This table contains 14 crystals of space group Cmm2 that contain sulfur together with their lattice parameter a and lattice parameter b. None of the values were taken from elsewhere, since I calculated all of them with MACE-MPA-0 in MACE 0.3.16.

\begin{tabular}{lrr}
\hline
crystal & a (Å) & b (Å) \\
\hline
Cu2Ag2SO & 6.424 & 7.47 \\
Cu3AsSe2S2 & 7.661 & 7.74 \\
MgZn3Se2S2 & 7.992 & 8.01 \\
Zn3CdSe2S2 & 8.043 & 8.10 \\
TaCu3Se2S2 & 7.858 & 8.12 \\
NbCu3Se2S2 & 7.827 & 8.14 \\
Ti2TaVS8 & 8.252 & 8.32 \\
ZrHfTi2S8 & 8.472 & 8.48 \\
SiGeSn2S8 & 8.477 & 8.50 \\
MgCd3Se2S2 & 8.495 & 8.55 \\
Hf2TiNbS8 & 8.513 & 8.56 \\
TaAu3Te2S2 & 8.445 & 8.85 \\
CdHg3Te2S2 & 8.929 & 8.94 \\
Rb2K2SeS4 & 9.419 & 9.61 \\
\hline
\end{tabular}

Crystals with a larger lattice parameter a mostly have a larger lattice parameter b as well, though this is a tendency and not a strict rule. An example that breaks the pattern is MgZn3Se2S2 compared with NbCu3Se2S2. Its lattice parameter a (7.992 Å) is larger than that of NbCu3Se2S2 (7.827 Å), and still its lattice parameter b (8.01 Å) is smaller than the 8.14 Å of NbCu3Se2S2.